Point defects in crystals that contain antimony and their calculated defect formation energy, maximum shift of a host atom and outward shift of the neighbours

The defect formation energy, maximum shift of a host atom and outward shift of the neighbours of the 12 point defects in crystals that contain antimony in the following table are calculated values, obtained with PET-OMat-S as implemented in UPET 0.3.1.

```
crystal,crystal structure,defect,defect formation energy (eV),max. shift of a host atom (Å),mean outward shift of neighbours (Å)
CaCuSb,P6_3/mmc,"Sb vacancy, cell of 23 atoms",3.14,0.1,-0.12
Ga3Sb2As,I-4m2,"As vacancy, cell of 29 atoms",2.90,0.5,-0.35
AlInSbAs,Pmm2,"As vacancy, cell of 31 atoms",2.70,0.6,-0.09
Ti3Sb,Pm-3n,"Sb vacancy, cell of 31 atoms",2.59,0.0,-0.04
Al4Sb2AsP,Cm,"Sb vacancy (site 2 of 2), cell of 31 atoms",2.22,0.7,-0.24
Ga2SbP,P3m1,"P vacancy, cell of 35 atoms",1.89,2.5,-0.60
NiSbSe,P2_13,"Ni-on-Se antisite, cell of 24 atoms",1.72,0.4,-0.06
GaIn2SbAs2,P3m1,"Ga-on-Sb antisite (next to 3 Ga and 1 In), cell of 36 atoms",1.09,0.3,-0.16
GeSb2Te4,R-3m,"Ge vacancy, cell of 27 atoms",0.45,0.2,-0.01
InPd2Sb,P4/mmm,"Sb vacancy, cell of 31 atoms",0.38,0.2,0.01
Na2Zn2SbAs,P4mm,"Sb-on-As antisite, cell of 24 atoms",0.30,0.2,0.05
In2SbP,P3m1,"Sb-on-P antisite, cell of 36 atoms",0.05,0.2,0.20
```

There is a general tendency for the defect formation energy to be lower in crystals whose outward shift of the neighbours is larger. This is not without exceptions. The Sb vacancy in CaCuSb, whose outward shift of the neighbours of -0.12 Å is larger than that of the P vacancy in Ga2SbP (-0.60 Å), has a defect formation energy of 3.14 eV, which is higher than the 1.89 eV of the P vacancy in Ga2SbP. The comparison of the Sb vacancy in Ti3Sb with the Ga-on-Sb antisite in GaIn2SbAs2 yields an exception too, because the outward shift of the neighbours of the Sb vacancy in Ti3Sb is larger (-0.04 Å against -0.16 Å) and yet its defect formation energy is higher, 2.59 eV as opposed to 1.09 eV for the Ga-on-Sb antisite in GaIn2SbAs2. Among the 3 crystals that contain gallium, the outward shift of the neighbours averages -0.37 Å, whereas the others give a mean of -0.03 Å. Among the entries, the Sb-on-P antisite in In2SbP has the largest outward shift of the neighbours at 0.20 Å, while the P vacancy in Ga2SbP has the smallest, at -0.60 Å. Each defect is taken as neutral, and its energy is referred to the pure elements as the source and sink of atoms.